# Maximum atomic spin moment and change in volume per atom for sodium-doped crystals

Listed are 10 sodium-doped crystals with their maximum atomic spin moment and change in volume per atom, all computed at the PBEsol level in VASP.

```
crystal    crystal structure                      defect  max. spin moment of an atom (μB)  change in volume (%)
Ba2TiMnO6              Fm-3m  Na-doped, cell of 40 atoms                              2.39                 −0.82
Si2N2O                Cmc2_1  Na-doped, cell of 30 atoms                              0.56                  1.47
Mg2OsH6                Fm-3m  Na-doped, cell of 36 atoms                              0.23                  2.66
EuB6                   Pm-3m  Na-doped, cell of 28 atoms                              6.43                  0.38
Fe2CuO4               spinel  Na-doped, cell of 28 atoms                              1.34                  2.12
GaN                 wurtzite  Na-doped, cell of 36 atoms                              0.25                  1.97
MgSnO3                   R-3  Na-doped, cell of 40 atoms                              0.08                  1.70
CaTiSiO5                C2/c  Na-doped, cell of 32 atoms                              0.46                  1.22
BaO2                  I4/mmm  Na-doped, cell of 24 atoms                              0.08                 −0.93
ZrO2                P4_2/nmc  Na-doped, cell of 24 atoms                              0.23                  2.21
```

Knowing the maximum atomic spin moment says little here about the change in volume per atom.